Maximum gap near the Fermi level, substitution energy and change in volume per atom of point defects in crystals that contain oxygen

Each of the 9 point defects in crystals that contain oxygen in the table was calculated with r2SCAN+rVV10 using the unnamed code, and the columns give their maximum gap near the Fermi level, substitution energy and change in volume per atom.

| crystal | crystal structure | defect | max. gap near the Fermi level (eV) | substitution energy (eV) | change in volume (%) |
|---|---|---|---|---|---|
| AlAgO2 | P6_3/mmc | Co-doped, cell of 32 atoms | 1.67 | 4.7 | -0.22 |
| ScGa2InO6 | R3 | Al-doped, cell of 40 atoms | 3.51 | 1.7 | -1.86 |
| ZnO | rock salt | Ag-doped, cell of 32 atoms | 0.39 | 3.7 | 1.89 |
| BaAl2O4 | P6_322 | S-doped, cell of 42 atoms | 4.28 | 3.5 | 4.27 |
| BiFeO3 | R3c | Cr-doped, cell of 40 atoms | 1.71 | -1.2 | -2.40 |
| InGaZnO4 | R3m | B-doped, cell of 28 atoms | 1.70 | 0.2 | -2.73 |
| SrTiO3 | I4/mcm | Ta-doped, cell of 40 atoms | 2.67 | 6.3 | 0.04 |
| LiTaO3 | R3c | B-doped, cell of 40 atoms | 4.08 | 4.5 | -0.91 |
| InAgO2 | R-3m | Ge-doped, cell of 28 atoms | 0.52 | 0.6 | -2.18 |

The largest change in volume per atom in the table belongs to S-doped BaAl2O4 (4.27 %), the smallest to B-doped InGaZnO4 (-2.73 %). The substitution energy and the change in volume per atom go roughly hand in hand: a higher substitution energy usually comes with a larger change in volume per atom. Co-doped AlAgO2 and S-doped BaAl2O4 show that the rule can fail. The substitution energy is higher for Co-doped AlAgO2 (4.7 eV) than for S-doped BaAl2O4 (3.5 eV), whereas the change in volume per atom is smaller for Co-doped AlAgO2 (-0.22 %) than for S-doped BaAl2O4 (4.27 %). Averaged over the 3 crystals that contain indium, the change in volume per atom is -2.26 %. For the remaining crystals the mean is 0.44 %.

The defect energies refer to atoms exchanged with the pure elements, and the defects themselves are neutral.